## Crystals of space group Cmm2, calculated formation energy and band gap

Calculated with PBE+D3(BJ) in VASP 6.6.1: formation energy and band gap for 10 crystals of space group Cmm2. Band gaps from PBE+D3(BJ) are usually smaller than measured ones.

| crystal | formation energy (eV/atom) | band gap (eV) |
|---|---|---|
| B2SbN | 0.639 | 0.00 |
| B2AsN | 0.111 | 0.18 |
| Al2In2Sb3As | -0.089 | 0.25 |
| B2PN | -0.234 | 0.60 |
| HfTi3N4Cl4 | -1.697 | 0.81 |
| ZrTi3N4Cl4 | -1.675 | 0.82 |
| Cu2WSe2S2 | -0.334 | 0.91 |
| Ti3SnN4Cl4 | -1.236 | 1.25 |
| ScB7N8 | -0.958 | 1.62 |
| Li2TeO3 | -1.635 | 2.29 |

Li2TeO3 has the largest band gap at 2.29 eV. B2SbN has the smallest band gap at 0.00 eV. Crystals with a larger band gap mostly have a lower formation energy, with some exceptions. ScB7N8 and HfTi3N4Cl4 go against this: ScB7N8 has the larger band gap (1.62 eV against 0.81 eV) but the higher formation energy (-0.958 eV/atom against -1.697 eV/atom). In the series B2PN 0.60 eV, B2AsN 0.18 eV, B2SbN 0.00 eV, one element moves down its group and band gap decreases at every step.